Calculated electron affinity, minimum direct gap and ionisation energy for films with (11-20) faces

What you see in the table are the electron affinity, minimum direct gap and ionisation energy of 9 films with (11-20) faces, calculated with r2SCAN+D4 using the unnamed code. Before any of this, the structures had already been relaxed with PBEsol.

| crystal | crystal structure | film | electron affinity (eV) | minimum direct gap (eV) | ionisation energy (eV) |
|---|---|---|---|---|---|
| Na3I2Br(11-20) | P-6m2 | 4.3 Å | 2.1 | 4.8 | 6.834 |
| Al2O3(11-20) | R-3 | 4.8 Å | 3.1 | 4.3 | 7.319 |
| ZnHgSeS(11-20) | P3m1 | 4.0 Å | 3.7 | 2.3 | 6.053 |
| GaInSb2(11-20) | R3m | 4.5 Å | 3.7 | 1.6 | 5.017 |
| Zn2Hg3Te4Se(11-20) | R3m | 8.8 Å | 3.9 | 1.3 | 5.295 |
| In2AsP(11-20) | R3m | 10.6 Å | 4.0 | 1.2 | 5.240 |
| Al2GaAs3(11-20) | P3m1 | 8.0 Å | 4.1 | 1.7 | 5.514 |
| GaIn3N4(11-20) | R3m | 8.6 Å | 4.7 | 0.7 | 5.346 |
| InF3(11-20) | R-3c | 13.5 Å | 6.4 | 3.6 | 10.050 |

The ionisation energy and the minimum direct gap mostly go up together here. Where the ionisation energy is higher, the minimum direct gap is usually larger too. Not every pair fits. For GaIn3N4(11-20) the ionisation energy is 5.346 eV and for GaInSb2(11-20) it is 5.017 eV, so GaIn3N4(11-20) is ahead there. Its minimum direct gap, however, is smaller: 0.7 eV for GaIn3N4(11-20), 1.6 eV for GaInSb2(11-20). The same thing happens with InF3(11-20) and Na3I2Br(11-20). InF3(11-20) has a higher ionisation energy than Na3I2Br(11-20) (10.050 eV versus 6.834 eV), and still its minimum direct gap is smaller, 3.6 eV compared with 4.8 eV.